## Crystals of space group Pm: density and mean nearest-neighbour distance

12 crystals of space group Pm. Columns: density and mean nearest-neighbour distance. Values calculated with LDA, run in Quantum ESPRESSO. Mean atomic mass: taken from the formula, not computed.

\begin{tabular}{lrrr}
\hline
crystal & mean atomic mass (u) & density (g/cm³) & mean nearest-neighbour distance (Å) \\
\hline
Mn3PtIrMo3 & 105.00 & 13.37 & 2.522 \\
Ta2W3C2N3 & 97.95 & 15.93 & 2.177 \\
Nb2W3C2N3 & 80.34 & 13.05 & 2.172 \\
V2W3C2N3 & 71.94 & 12.78 & 2.107 \\
ZrHfTi2Si4 & 59.72 & 6.44 & 2.500 \\
TaSiC2 & 58.26 & 8.17 & 1.919 \\
HfSiC2 & 57.65 & 8.13 & 1.944 \\
TaNbO5 & 50.55 & 6.27 & 1.905 \\
TaNbV2O8 & 41.98 & 6.63 & 1.909 \\
NbSiC2 & 36.25 & 5.08 & 1.919 \\
ZrTi3O8 & 30.23 & 2.94 & 1.842 \\
Si5GeN8 & 23.22 & 3.65 & 1.731 \\
\hline
\end{tabular}

Of all entries, Ta2W3C2N3 has the highest density and ZrTi3O8 the lowest (15.93 g/cm³ and 2.94 g/cm³). In most rows a higher mean atomic mass goes with a higher density.

Counterexample: mean atomic mass of ZrHfTi2Si4 is higher than that of HfSiC2 (59.72 u, 57.65 u), yet the density of ZrHfTi2Si4 is lower (6.44 g/cm³, 8.13 g/cm³). Density of ZrHfTi2Si4 is below that of HfSiC2 while its atoms are heavier. Explanation: more volume per atom, 15.4 Å³ for ZrHfTi2Si4 and 11.8 Å³ for HfSiC2.